This table gathers 15 crystals of three elements and gives the density and mean nearest-neighbour distance of each, as PBEsol predicts them in VASP 6.6.1.

| crystal | density (g/cm³) | mean nearest-neighbour distance (Å) |
|---|---|---|
| CdSiN2 (R3m) | 5.77 | 1.8325 |
| TiNbO4 (Pnc2) | 5.18 | 1.9398 |
| CrCoB2 (Pmn2_1) | 6.96 | 1.9440 |
| Ta2CoO6 (P4_2/mnm) | 8.44 | 1.9900 |
| VMo3C2 (Pc) | 8.49 | 2.0505 |
| TiOF (R-3m) | 4.63 | 2.0888 |
| Na3SbO4 (P2/c) | 4.29 | 2.1132 |
| GaCuS2 (Ama2) | 4.46 | 2.2479 |
| In3BrO4 (P4/mmm) | 6.42 | 2.2898 |
| FeCoNi6 (R-3m) | 9.14 | 2.3910 |
| Si3Ge3Sn2 (R3m) | 4.58 | 2.4564 |
| LaRhGe3 (I4mm) | 7.87 | 2.5700 |
| BaPtSi (P2_13) | 8.21 | 2.6295 |
| Al2GaBi3 (Imm2) | 6.51 | 2.7429 |
| GeSnPb2 (R3m) | 7.28 | 2.7809 |

- We find no obvious pattern linking the mean nearest-neighbour distance to the density across the table.
- Split the table in two: 3 crystals contain cobalt and average a density of 8.18 g/cm³, and the remaining ones average 6.14 g/cm³.
- No crystal here has a density above that of FeCoNi6, 9.14 g/cm³, and none falls below that of Na3SbO4, 4.29 g/cm³.